Density and effective electron mass: results for crystals of space group I-4m2 that contain oxygen

We ran PBEsol calculations in CP2K for 14 crystals of space group I-4m2 that contain oxygen. The table shows the resulting density and effective electron mass. Mean atomic masses come from the formulas, not from the calculations.

| crystal | density (g/cm³) | mean atomic mass (u) | electron mass (mₑ) |
|---|---|---|---|
| YTaSi2O8 | 5.7 | 37.8 | 1.81 |
| YTaSiGeO8 | 6.0 | 41.5 | 1.55 |
| NbSi2BiO8 | 5.7 | 40.5 | 1.25 |
| LuScTa2O8 | 7.4 | 59.2 | 1.17 |
| HfTiO4 | 6.4 | 48.4 | 0.76 |
| ZrHfO4 | 6.6 | 55.6 | 0.62 |
| Hf2SiPbO8 | 8.1 | 60.0 | 0.61 |
| ZrGeO4 | 5.0 | 38.0 | 0.59 |
| Hf2SiSnO8 | 7.4 | 52.6 | 0.58 |
| ScTaO4 | 6.2 | 48.3 | 0.47 |
| YTaGe2O8 | 6.3 | 45.3 | 0.43 |
| HfSi2SnO8 | 6.1 | 40.1 | 0.40 |
| SiGeO4 | 4.7 | 27.5 | 0.36 |
| HfSiGeSnO8 | 6.4 | 43.8 | 0.31 |

The mean atomic mass and the effective electron mass show no clear relation in this table. The effective electron mass is largest for YTaSi2O8, with 1.81 mₑ, and smallest for HfSiGeSnO8, with 0.31 mₑ. With 37.8 u and 38.0 u, YTaSi2O8 and ZrGeO4 are nearly equal in mean atomic mass. Their effective electron mass is not: 1.81 mₑ versus 0.59 mₑ. For the 3 crystals that contain yttrium, the effective electron mass averages 1.26 mₑ. The remaining crystals average 0.65 mₑ.